Density and lattice parameter a for a set of crystals with the bcc structure

I run revPBE calculations in VASP for 12 crystals with the bcc structure, and the table shows the resulting density and lattice parameter a.

```
crystal  density (g/cm³)  a (Å)
Ta                 16.24  3.336
Al                  2.61  3.249
W                  18.70  3.196
Mo                  9.99  3.174
Au                 17.80  3.325
Ir                 20.97  3.122
Sc                  2.91  3.717
Zr                  6.52  3.595
B                   2.89  2.318
Pt                 20.11  3.182
Hg                 12.10  3.804
Sn                  6.99  3.836
```

I see no clear relation between the density and the lattice parameter a in this table.